Gap between filled and empty levels and maximum atomic spin moment of point defects in crystals that contain cadmium

This table holds calculated gap between filled and empty levels and maximum atomic spin moment for 10 point defects in crystals that contain cadmium. The calculations used HSE06 and were run in the unnamed plane-wave code. The geometries used here come from a prior r2SCAN relaxation.

| crystal | crystal structure | defect | gap between filled and empty levels (eV) | max. spin moment of an atom (μB) |
|---|---|---|---|---|
| CdAg2SiS4 | Pmn2_1 | Cu-doped, cell of 32 atoms | 0.000 | 0.4 |
| ZnCd5Se2S4 | Cm | Cd vacancy (site 2 of 5), cell of 23 atoms | 0.000 | 0.4 |
| CdSe | wurtzite | far pair of Sn dopants, cell of 36 atoms | 0.362 | 0.5 |
| Ga2CdO4 | spinel | Ga vacancy, cell of 27 atoms | 0.417 | 0.4 |
| Cd5HgSe5S | R3 | Sb-doped, cell of 48 atoms | 0.737 | 0.3 |
| CdCuAgSiTe4 | I-4 | V-doped, cell of 40 atoms | 0.981 | 1.8 |
| CdSiN2 | Pna2_1 | C-doped, cell of 32 atoms | 1.194 | 0.4 |
| CrAl3Cd2S8 | R-3m | S vacancy (next to 3 Al and 1 Cd), cell of 27 atoms | 1.310 | 2.9 |
| CdTe | wurtzite | Mn-doped, cell of 36 atoms | 1.619 | 4.6 |
| MnCdSe2 | Cm | H interstitial, cell of 33 atoms | 1.778 | 4.4 |

The 4 crystals that contain sulfur have a mean gap between filled and empty levels of 0.512 eV. The others have a mean of 1.058 eV. In most cases, the crystal with the larger gap between filled and empty levels also has the larger maximum atomic spin moment. An exception: Sb-doped Cd5HgSe5S has a larger gap between filled and empty levels than Cu-doped CdAg2SiS4 (0.737 eV against 0.000 eV), yet its maximum atomic spin moment of 0.3 μB is smaller than the 0.4 μB of Cu-doped CdAg2SiS4.